The maximum zone-centre phonon frequency without LO shift, density of states near the Fermi level, density and mean nearest-neighbour distance of crystals with the hcp structure from calculation

The table lists the maximum zone-centre phonon frequency without LO shift, density of states near the Fermi level, density and mean nearest-neighbour distance of 9 crystals with the hcp structure, calculated with PBEsol in VASP 6.6.1.

| crystal | max. phonon at Γ, no LO shift (cm⁻¹) | DOS within 0.2 eV of the Fermi level (states/eV per atom) | density (g/cm³) | mean nearest-neighbour distance (Å) |
|---|---|---|---|---|
| Rb | 48.1 | 0.887 | 1.64 | 4.9367 |
| Sn | 108.7 | 0.514 | 7.51 | 3.3016 |
| Sc | 235.4 | 1.932 | 3.16 | 3.1690 |
| Ge | 132.4 | 0.421 | 6.58 | 2.9108 |
| Ir | 206.3 | 1.154 | 22.56 | 2.7069 |
| Os | 221.5 | 0.575 | 22.71 | 2.6702 |
| Co | 267.5 | 0.855 | 9.47 | 2.4351 |
| Fe | 340.9 | 1.202 | 9.47 | 2.3768 |
| Be | 699.3 | 0.058 | 1.91 | 2.2067 |

- Rb has the largest mean nearest-neighbour distance in the table, at 4.9367 Å, and Be the smallest, at 2.2067 Å.
- The mean nearest-neighbour distance broadly decreases as the maximum zone-centre phonon frequency without LO shift increases across the table.
- Compared with Ir, Sc has a higher maximum zone-centre phonon frequency without LO shift (235.4 cm⁻¹ against 206.3 cm⁻¹) but a larger mean nearest-neighbour distance (3.1690 Å against 2.7069 Å), contrary to the trend.